For 7 crystals that contain tellurium, the band gaps were computed with PBE using SIESTA, and the results are collected in the following table. All structures were relaxed beforehand with r2SCAN+D3(BJ), and these geometries were kept for the present calculations. The mean atomic mass listed for each crystal is fixed by its formula rather than computed.

| crystal | mean atomic mass (u) | band gap (eV) |
|---|---|---|
| W3MoTe2SeS5 (Pm) | 95.16 | 0.71 |
| Nb2W2TeSe7 (Pm) | 102.82 | 0.00 |
| W3MoTe2S6 (Pm) | 91.25 | 0.64 |
| W3MoTe2Se3S3 (Pm) | 102.98 | 0.53 |
| W3MoTe2Se5S (Pm) | 110.80 | 0.71 |
| Hf3Ta2Te2Se8 (P3m1) | 118.96 | 0.00 |
| W3MoTe2Se6 (Pm) | 114.71 | 0.77 |

For Nb2W2TeSe7 and W3MoTe2Se3S3, the mean atomic masses agree closely (102.82 u and 102.98 u), while the band gap is 0.00 eV for the first and 0.53 eV for the second. No clear relation between mean atomic mass and band gap is apparent in this table. Averaged over the 4 crystals that contain sulfur, the band gap is 0.65 eV. For the remaining crystals the mean is 0.26 eV.